# Calculated values of volume per atom and formation energy across crystals that contain tellurium

Each row of the table corresponds to one of 9 crystals that contain tellurium and gives its volume per atom and formation energy. The values were calculated with MACE-MPA-0 using MACE.

| crystal | volume per atom (Å³) | formation energy (eV/atom) |
|---|---|---|
| SnSb2Te4 (I-4m2) | 34.01 | −0.11 |
| CdPb3Te4 (I4/mmm) | 33.83 | −0.38 |
| Ge4Bi3SbTe10 (Pm) | 33.39 | −0.13 |
| AlInAg2Te4 (I-4) | 33.34 | −0.36 |
| Pb2TeSe (R-3m) | 32.77 | −0.50 |
| Pb4TeSeS2 (Fmm2) | 30.87 | −0.48 |
| Sn2TeS3 (Ima2) | 26.60 | −0.29 |
| Zn3TeSeS (Imm2) | 24.44 | −0.63 |
| Na2Li2TeO (R3m) | 19.98 | −1.05 |

The formation energy is highest for SnSb2Te4, with −0.11 eV/atom, and lowest for Na2Li2TeO, with −1.05 eV/atom. Across the table, crystals with a higher formation energy tend to have a larger volume per atom as well, although the trend is not strict. Set against CdPb3Te4, Sn2TeS3 breaks the pattern: with −0.29 eV/atom its formation energy is higher than the −0.38 eV/atom of CdPb3Te4, but with 26.60 Å³ its volume per atom is smaller than the 33.83 Å³ of CdPb3Te4.